For 8 crystals of three elements, the volume per atom, effective electron mass, minimum direct gap and density were calculated with PBE in GPAW. The results are listed in the table below.

```
crystal         volume per atom (Å³)  electron mass (mₑ)  minimum direct gap (eV)  density (g/cm³)
KYC4 (C2/m)                    18.30                 0.8                      2.6             2.66
Ca3BeF8 (Cmmm)                 12.87                 0.6                      5.4             3.02
SrCa2F6 (Immm)                 14.90                 0.5                      7.1             3.49
ZnPbS2 (R3m)                   26.99                 0.5                      1.7             5.18
Ca2NF (P-3m1)                  16.05                 0.4                      1.6             2.93
NbGaC2 (R3m)                   13.81                 0.3                      1.5             5.61
Si3SnO8 (Immm)                  9.21                 0.3                      3.2             4.97
MgSnO3 (R32)                   11.62                 0.3                      2.3             5.46
```

As a rule, a larger effective electron mass goes with a lower density, though not in every case. Compare SrCa2F6 (effective electron mass 0.5 mₑ, density 3.49 g/cm³) with Ca2NF (effective electron mass 0.4 mₑ, density 2.93 g/cm³). The effective electron mass is larger for SrCa2F6, but the density is higher, contrary to the tendency.